Calculated change in volume per atom and distance to the site's neighbours for point defects in crystals that contain oxygen

I ran PBE calculations in Quantum ESPRESSO 7.5 for 9 point defects in crystals that contain oxygen, and the table collects the resulting change in volume per atom and distance to the site's neighbours.

```
crystal     crystal structure                                           defect  change in volume (%)  mean distance to neighbours (Å)
PbTiO3                   I4/m                                            25% V                 −0.96                            1.882
BaZrO3       cubic perovskite                       Fe-doped, cell of 40 atoms                 −2.02                            2.034
ZrHfO4                   Cmmm                                         12.5% Ga                 −0.91                            2.055
AgO                  P4_2/mmc                                           25% Li                 −9.16                            2.056
KSnO3                    P4mm                                           25% Pb                  2.34                            2.143
ZrTiPb2O6                I4mm                       Sb-doped, cell of 40 atoms                 −0.95                            2.156
K2Sn2O3                  R-3m                       Bi-doped, cell of 28 atoms                 −0.57                            2.160
VO2                    rutile  25% Bi, +2.4% biaxial strain in the (001) plane                 10.58                            2.242
Ba3ZrTi2O9               Amm2                                          11.1% P                 10.93                            2.573
```

The change in volume per atom and the distance to the site's neighbours largely move in step: the larger the one, the larger the other, as a rule. PbTiO3 with 25% V and AgO with 25% Li break the pattern. With −0.96 %, PbTiO3 with 25% V has the larger change in volume per atom (against −9.16 % for AgO with 25% Li), while its distance to the site's neighbours of 1.882 Å is smaller than the 2.056 Å of AgO with 25% Li. If I sort the table by change in volume per atom, Ba3ZrTi2O9 with 11.1% P comes out on top at 10.93 % and AgO with 25% Li at the bottom at −9.16 %.